**Crystals of space group P-42_1m that contain oxygen and their calculated mean nearest-neighbour distance and density**

This table reports calculated mean nearest-neighbour distance and density for 15 crystals of space group P-42_1m that contain oxygen. The calculations used PET-OMat-S in UPET 0.3.1. The mean atomic mass is not a result of the calculations but follows directly from the chemical formula.

```
crystal	mean atomic mass (u)	mean nearest-neighbour distance (Å)	density (g/cm³)
HfTaO4	71	2.0461	9.47
RuWO4	58	1.9832	8.54
Ta2VO6	57	1.9522	7.76
HfNbO4	56	2.0768	7.39
ZrHfO4	56	2.0978	7.17
HfVO4	49	1.9691	7.07
TiTaO4	49	1.9991	7.05
TaAlO4	45	1.9001	6.85
GeSnO4	43	1.9460	6.33
Ba2CoSi2O7	42	1.8473	4.40
TiSnO4	38	1.9852	5.47
SnSiO4	35	1.8466	5.72
SiGeO4	27	1.8025	5.14
TiVO4	27	1.9380	4.29
VAlO4	24	1.8263	3.93
```

Crystals with a higher mean atomic mass tend to have a higher density. Ba2CoSi2O7 and SnSiO4 run counter to this trend. The mean atomic mass is 42 u for Ba2CoSi2O7 and 35 u for SnSiO4, whereas the density is 4.40 g/cm³ and 5.72 g/cm³, so that the density of Ba2CoSi2O7 is lower despite its higher mean atomic mass.

Ba2CoSi2O7 has heavier atoms than SnSiO4 and is nonetheless less dense. The explanation is its larger volume per atom, 15.8 Å³ against 10.2 Å³, since density is the mean atomic mass over the volume per atom. Averaged over the 4 crystals that contain tantalum, the density is 7.78 g/cm³. For the remaining crystals, the mean is 5.95 g/cm³.